# Calculated density, band gap, effective electron mass and effective hole mass for crystals of space group I-4m2

For 16 crystals of space group I-4m2, the table gives the density, band gap, effective electron mass and effective hole mass as calculated with PBE. The calculations were run in VASP 6.6.1.

\begin{tabular}{lrrrr}
\hline
crystal & density (g/cm³) & band gap (eV) & electron mass (mₑ) & hole mass (mₑ) \\
\hline
Hf2TiSiO8 & 6.66 & 3.7 & 1.711 & 4.8 \\
Y2AsPO8 & 4.41 & 4.1 & 0.657 & 3.8 \\
HfSi2PbO8 & 6.84 & 1.1 & 0.344 & 2.5 \\
ZrSi2GeO8 & 4.58 & 1.3 & 0.377 & 2.1 \\
TaAlSi2O8 & 5.44 & 3.8 & 1.323 & 2.0 \\
TiSnS4 & 3.33 & 0.5 & 0.577 & 1.2 \\
MgScTe2I & 4.22 & 0.9 & 0.704 & 1.1 \\
Sc2GaInN4 & 5.92 & 1.6 & 0.267 & 0.8 \\
Sc2AlInN4 & 5.29 & 1.5 & 0.480 & 0.7 \\
Be4CdSe5 & 4.63 & 2.3 & 0.247 & 0.4 \\
ScSnSe2I & 4.36 & 0.7 & 0.223 & 0.3 \\
YAlGa2N4 & 5.84 & 0.3 & 0.242 & 0.2 \\
B8BiSb3As4 & 6.08 & 0.8 & 0.313 & 0.2 \\
Zn4CdTe5 & 5.45 & 0.9 & 0.071 & 0.2 \\
Ga3AsP2 & 4.40 & 1.0 & 0.070 & 0.2 \\
AlGa4As5 & 4.76 & 0.4 & 0.029 & 0.1 \\
\hline
\end{tabular}

Crystals with a larger effective electron mass mostly have a larger effective hole mass as well. This does not hold for MgScTe2I and HfSi2PbO8. Although MgScTe2I has a larger effective electron mass, 0.704 mₑ against 0.344 mₑ, its effective hole mass of 1.1 mₑ is smaller than the 2.5 mₑ of HfSi2PbO8. The smallest effective electron mass belongs to AlGa4As5, at 0.029 mₑ. The largest belongs to Hf2TiSiO8, at 1.711 mₑ.